Calculated gap between filled and empty levels and maximum shift of a host atom of molybdenum vacancies

Below, 9 molybdenum vacancies are compared by their gap between filled and empty levels and maximum shift of a host atom. Every entry is a calculated result, obtained with r2SCAN in the unnamed plane-wave code.

| crystal | crystal structure | defect | gap between filled and empty levels (eV) | max. shift of a host atom (Å) |
|---|---|---|---|---|
| Na2MoO4 | spinel | Mo vacancy, cell of 27 atoms | 2.186 | 0.47 |
| Ba3SrMo4O16 | P1 | Mo vacancy (site 3 of 4), cell of 23 atoms | 1.350 | 2.12 |
| CaMo2PbO8 | I-4 | Mo vacancy (site 2 of 2), cell of 23 atoms | 1.301 | 0.71 |
| CoMoTeO6 | – | Mo vacancy, sheet, cell of 35 atoms | 1.217 | 1.85 |
| WMoO6 | P4cc | Mo vacancy, cell of 31 atoms | 0.315 | 1.78 |
| WMo2Si6 | C222 | Mo vacancy, cell of 35 atoms | 0.000 | 0.11 |
| MoSi2 | P6_222 | Mo vacancy, cell of 26 atoms | 0.000 | 0.11 |
| MnMoO4 | P2/c | Mo vacancy, cell of 23 atoms | 0.000 | 0.30 |
| KMo3Se3 | P6_3/m | Mo vacancy, cell of 27 atoms | 0.000 | 0.30 |

The table shows a tendency for the gap between filled and empty levels to grow as the maximum shift of a host atom grows. The tendency does not hold for the Mo vacancy in CoMoTeO6 and the Mo vacancy in Na2MoO4: the Mo vacancy in CoMoTeO6 has the larger maximum shift of a host atom, 1.85 Å against 0.47 Å, but a smaller gap between filled and empty levels, 1.217 eV against 2.186 eV. Averaged over the 6 crystals that contain oxygen, the maximum shift of a host atom is 1.21 Å. The remaining crystals average 0.17 Å.